Below you will find 13 films with (110) faces with their surface energy, mean nearest-neighbour distance and electron affinity, all of them computed with r2SCAN in VASP 6.6.1.

| crystal | crystal structure | film | surface energy (J/m²) | mean nearest-neighbour distance (Å) | electron affinity (eV) |
|---|---|---|---|---|---|
| KCl(110) | CsCl type | 13.2 Å | 0.24 | 3.2402 | 0.7 |
| RbKIBr(110) | P4/mmm | 13.8 Å | 0.11 | 3.4631 | 1.3 |
| Li2Se(110) | antifluorite | 4.3 Å | 0.47 | 2.4905 | 1.7 |
| AlN(110) | zinc blende | 6.2 Å | 2.52 | 1.8169 | 2.9 |
| PbSe(110) | rock salt | 8.6 Å | 0.31 | 2.8639 | 3.4 |
| ScInN2(110) | P4/mmm | 4.6 Å | 1.08 | 2.2011 | 3.6 |
| Pb3TeSe2(110) | P2/m | 3.8 Å | 0.46 | 2.8286 | 3.8 |
| InAgS2(110) | I-42d | 4.2 Å | 0.39 | 2.4192 | 3.9 |
| CdSe(110) | zinc blende | 8.7 Å | 0.35 | 2.6053 | 4.2 |
| InCuSe2(110) | I-42d | 8.1 Å | 0.42 | 2.4171 | 4.3 |
| GaCuS2(110) | I-42d | 5.6 Å | 0.54 | 2.2283 | 4.4 |
| Cd3SeS2(110) | Cmc2_1 | 18.8 Å | 0.38 | 2.5425 | 4.4 |
| SnS2(110) | I-42d | 13.6 Å | 0.60 | 2.3679 | 4.9 |

The mean nearest-neighbour distance and the surface energy mostly move in opposite directions here: when the mean nearest-neighbour distance is larger, the surface energy tends to be lower. Compare Li2Se(110) and InCuSe2(110): the mean nearest-neighbour distance is larger for Li2Se(110) (2.4905 Å, against 2.4171 Å), but the surface energy is higher (0.47 J/m², against 0.42 J/m²). AlN(110) has the highest surface energy in the table, 2.52 J/m², and RbKIBr(110) the lowest, 0.11 J/m².